# Screening of films that contain aluminium by density of states near the Fermi level and work function

Here are 9 films that contain aluminium with their density of states near the Fermi level and work function. Every value was computed with HISS, and the runs were done in the unnamed code. We took structures that had already been relaxed with r2SCAN.

| crystal | crystal structure | film | DOS within 0.2 eV of the Fermi level (states/eV per atom) | work function (eV) |
|---|---|---|---|---|
| Sr2AlO4(001) | I4/mmm | 12.4 Å | 0.731 | 5.143 |
| TiAl5Ru6(010) | Cmmm | 6.3 Å | 0.329 | 4.824 |
| Al3Ru4Mo(100) | I4/mmm | 8.5 Å | 0.363 | 4.814 |
| AlGa8Ni6(10-11) | R-3 | 11.1 Å | 0.305 | 4.636 |
| NbAl5Ni2(100) | I4/mmm | 5.9 Å | 0.244 | 4.575 |
| TiAlCu2(110) | Heusler | 4.2 Å | 0.647 | 4.182 |
| AlAg8(100) | I4/mmm | 8.5 Å | 0.266 | 4.152 |
| Ti5AlSb2(101) | I4/mcm | 4.6 Å | 0.594 | 4.059 |
| Ta6Al7(10-11) | R-3m | 13.1 Å | 0.467 | 4.009 |

We see no clear connection between the work function and the density of states near the Fermi level across these crystals. The highest density of states near the Fermi level belongs to Sr2AlO4(001) and the lowest density of states near the Fermi level to NbAl5Ni2(100), with 0.731 states/eV per atom and 0.244 states/eV per atom respectively.